This table contains 7 crystals of space group R3m that contain chlorine together with their effective electron mass, lattice parameter a, density and minimum direct gap. None of the values were taken from elsewhere, since I calculated all of them with LDA in SIESTA.

\begin{tabular}{lrrrr}
\hline
crystal & electron mass (mₑ) & a (Å) & density (g/cm³) & minimum direct gap (eV) \\
\hline
Ti2BrN2Cl & 1.3 & 3.36 & 4.487 & 1.1 \\
LiGaNCl & 0.3 & 3.18 & 4.148 & 2.7 \\
Hf2BrN2Cl & 1.0 & 3.54 & 8.271 & 2.4 \\
AgBiNCl & 0.4 & 3.62 & 8.180 & 1.3 \\
LiAlNCl & 0.8 & 3.09 & 2.951 & 4.2 \\
Zr2BrN2Cl & 0.9 & 3.59 & 5.216 & 2.0 \\
LiYNCl & 0.7 & 3.48 & 3.907 & 3.4 \\
\hline
\end{tabular}

As far as I can see, the lattice parameter a tends to be larger where the density is higher, with some exceptions. For Ti2BrN2Cl and LiYNCl, the relation is reversed. The density of Ti2BrN2Cl is higher (4.487 g/cm³ against 3.907 g/cm³), but its lattice parameter a is smaller (3.36 Å against 3.48 Å). I also looked at the series Ti2BrN2Cl 3.36 Å, Zr2BrN2Cl 3.59 Å, Hf2BrN2Cl 3.54 Å. Here a single element is replaced by the next one down its group, but the lattice parameter a goes up at some steps and down at others.